### Net spin moments per atom of crystals of space group P-4m2

In this experiment 14 crystals of space group P-4m2 were calculated with PBEsol in FLEUR, and their net spin moments per atom are set out below. Structural relaxation preceded these calculations and was done with PBE. Unlike the other quantities, the mean atomic mass requires no calculation beyond the formula.

| crystal | mean atomic mass (u) | net moment per atom (μB) |
|---|---|---|
| Mn3NiN | 48 | 0.00 |
| HfVO4 | 49 | 0.17 |
| La2FeMoPb2 | 141 | 0.29 |
| La2FeMoSi2 | 81 | 0.33 |
| TiFeNi3Pt3 | 108 | 0.66 |
| FeNi3PdPt3 | 115 | 0.78 |
| Mn2Ni3Rh3 | 74 | 0.80 |
| CrFeNi3Pt3 | 109 | 1.00 |
| MnCoNi3Pt3 | 109 | 1.13 |
| Mn2Ni3Au3 | 110 | 1.17 |
| Mn2Ni3Pd3 | 76 | 1.23 |
| Mn2Co3Ni3 | 58 | 1.23 |
| Fe2Co3Au3 | 110 | 1.37 |
| Mn3Co3Pt2 | 91 | 1.77 |

The net spin moment per atom ranges from 0.00 μB for Mn3NiN to 1.77 μB for Mn3Co3Pt2. Ordering the crystals by mean atomic mass does not bring the net spin moment per atom into any recognisable order.